## Mean nearest-neighbour distance, density of states near the Fermi level, formation energy and density in crystals of space group Pm

This table covers 9 crystals of space group Pm. Its columns hold the mean nearest-neighbour distance, density of states near the Fermi level, formation energy and density, which we obtain from PBE calculations in GPAW 26.7.0.

```
crystal     mean nearest-neighbour distance (Å)  DOS within 0.2 eV of the Fermi level (states/eV per atom)  formation energy (eV/atom)  density (g/cm³)
ZrHf3Si4                                   2.60                                                      0.231                       −0.85              8.8
PdPt3Si4                                   2.45                                                      0.242                       −0.62             10.9
Pt4Si3Ge                                   2.45                                                      0.245                       −0.59             12.3
Ni3IrSi4                                   2.33                                                      0.276                       −0.54              7.7
Ti3TaSi4                                   2.49                                                      0.483                       −0.69              6.0
HfNiIr2Si4                                 2.39                                                      0.516                       −0.42             10.3
ZrTa3Si4                                   2.53                                                      0.533                       −0.53              9.7
Ti4Ge3C                                    2.22                                                      0.551                       −0.23              5.1
ZrHfIrP                                    2.60                                                      0.651                       −1.07             11.3
```

On the whole, the crystals with the larger mean nearest-neighbour distance have the lower formation energy. The tendency fails for ZrTa3Si4 against PdPt3Si4: the mean nearest-neighbour distance of ZrTa3Si4 is larger (2.53 Å versus 2.45 Å), and still its formation energy is higher (−0.53 eV/atom versus −0.62 eV/atom).

Measured volumes are usually slightly smaller than those from PBE, so the calculated densities are slightly too low.